Table of net spin moment per atom, lattice parameter a and density, crystals of the Cu3Au type

Set: 10 crystals of the Cu3Au type. Quantities: net spin moment per atom, lattice parameter a and density. Source: SCAN calculations in VASP 6.6.1.

```
crystal  net moment per atom (μB)  a (Å)  density (g/cm³)
NiPt3                        0.00  3.808           19.371
VPd3                         0.32  3.856           10.725
VPt3                         0.38  3.855           18.447
Ni3Pt                        0.70  3.592           13.295
FePd3                        1.12  3.843           10.977
FePt3                        1.16  3.843           18.757
FeNi3                        1.32  3.498            9.001
MnNi3                        1.38  3.531            8.715
Fe3Ge                        1.93  3.643            8.249
FeCo3                        2.03  3.525            8.823
```

In most cases, where the lattice parameter a is larger, the net spin moment per atom is smaller. The trend fails for VPt3 against NiPt3. Lattice parameter a: 3.855 Å and 3.808 Å. Net spin moment per atom: 0.38 μB and 0.00 μB. The net spin moment per atom of VPt3 is larger despite the larger lattice parameter a. VPd3 and FePt3 have nearly the same lattice parameter a, 3.856 Å and 3.843 Å. Their net spin moment per atom differs clearly: 0.32 μB against 1.16 μB.